**Calculated band gaps of crystals that contain barium**

The table lists the band gaps of 18 crystals that contain barium, calculated with rSCAN in Quantum ESPRESSO 7.5. Before these calculations, the geometries were relaxed with r2SCAN. The mean atomic mass requires no calculation, since the formula alone fixes it.

| crystal | band gap (eV) | mean atomic mass (u) |
|---|---|---|
| Ba6Na2PN (P-3m1) | 0.000 | 91.5 |
| BaSi2 (CdI2 type) | 0.000 | 64.5 |
| Ba3NaN (P6_3/mmc) | 0.000 | 89.8 |
| Ba2TiNbO6 (P4/mmm) | 0.000 | 51.1 |
| BaHfS3 (Pnma) | 1.341 | 82.4 |
| BaZrS3 (Pnma) | 1.382 | 64.9 |
| BaZrN2 (P4/nmm) | 1.459 | 64.1 |
| BaCu2O2 (I4_1/amd) | 1.743 | 59.3 |
| BaSrS3 (I4_1md) | 1.747 | 64.2 |
| Ba2S3 (I4_1md) | 1.848 | 74.2 |
| BaTiO3 (P4mm) | 2.329 | 46.6 |
| BaSrTi2O6 (Cm) | 2.565 | 41.7 |
| Ba3ZrTi2O9 (Pmm2) | 2.651 | 49.5 |
| BaO2 (I4/mmm) | 2.657 | 56.4 |
| Ba2HfTiO6 (P4mm) | 2.924 | 59.7 |
| BaTiO3 (R3m) | 2.960 | 46.6 |
| BaLi2O2 (I4_1/amd) | 3.279 | 36.6 |
| BaZrO3 (cubic perovskite) | 3.753 | 55.3 |

BaSi2 and BaSrS3 have nearly the same mean atomic mass, 64.5 u and 64.2 u, but clearly different values of band gap, 0.000 eV and 1.747 eV. Crystals with a higher mean atomic mass tend to have a smaller band gap.

Compared with Ba2TiNbO6, Ba2S3 has a higher mean atomic mass (74.2 u against 51.1 u) but a larger band gap (1.848 eV against 0.000 eV), contrary to the trend. The 3 crystals that contain nitrogen have a mean band gap of 0.486 eV, the others one of 2.079 eV.